The table below lists the longitudinal speed of sound and estimated Vickers hardness of 10 crystals that contain arsenic, as they were calculated with PET-OMat-S in UPET.

```
crystal      structure  longitudinal speed of sound (km/s)  estimated Vickers hardness (GPa)
In5As2N3         I-4m2                                 4.4                                 4
In4SbAs3          Amm2                                 3.7                                 3
Al2Ga2Sb3As        R3m                                 4.4                                 5
Al5InAs4P2        Pmm2                                 5.8                                 6
Al5GaAs4P2          Cm                                 6.0                                 6
InB2AsP2          P3m1                                 6.0                                 8
Ga3InSb3As          Cm                                 3.9                                 4
AlGa3Sb2As2         P1                                 4.4                                 5
In2AsP             R3m                                 4.3                                 4
AlIn5As4P2        Pmm2                                 4.4                                 4
```

For the 5 crystals that contain phosphorus, the mean longitudinal speed of sound was 5.3 km/s. For the rest of the table it was 4.2 km/s. Where the estimated Vickers hardness was higher, the longitudinal speed of sound was mostly higher too.